### Results for crystals of space group P31m: lattice parameter a, formation energy and band gap

The table lists the calculated lattice parameter a, formation energy and band gap of 9 crystals of space group P31m. All values were obtained with HSE06 in the unnamed code.

```
crystal      a (Å)  formation energy (eV/atom)  band gap (eV)
Al2GaAg3S6   6.130                     -0.7150           2.45
AlGa2Ag3S6   6.163                     -0.5973           2.06
Li2Al3AgTe6  7.016                     -0.5983           0.99
LiAl3Ag2Te6  7.022                     -0.4781           0.77
Ga6As5N      6.689                     -0.3789           0.48
Ti5NbC3      5.277                     -0.7376           0.00
Hf5NbC3      5.643                     -0.6998           0.00
Ta5NbC3      5.380                     -0.7708           0.00
NbV5C3       5.026                     -0.6064           0.00
```

With 7.022 Å, LiAl3Ag2Te6 has the largest lattice parameter a of all crystals in the table, whereas the lattice parameter a of NbV5C3 is smallest, at 5.026 Å. Where the formation energy is higher, the lattice parameter a is mostly larger too. An exception to this trend is NbV5C3: its formation energy is higher than that of Al2GaAg3S6 (-0.6064 eV/atom vs -0.7150 eV/atom), yet its lattice parameter a is smaller (5.026 Å vs 6.130 Å). The mean lattice parameter a amounts to 5.332 Å for the 4 crystals that contain niobium and to 6.604 Å for all other crystals in the table. Li2Al3AgTe6 and NbV5C3 have nearly the same formation energy (-0.5983 eV/atom and -0.6064 eV/atom), but their lattice parameters a differ clearly (7.016 Å and 5.026 Å). No conclusion about the synthesis of all of these crystals can be drawn from calculations of this type, and some of them have been described only on paper.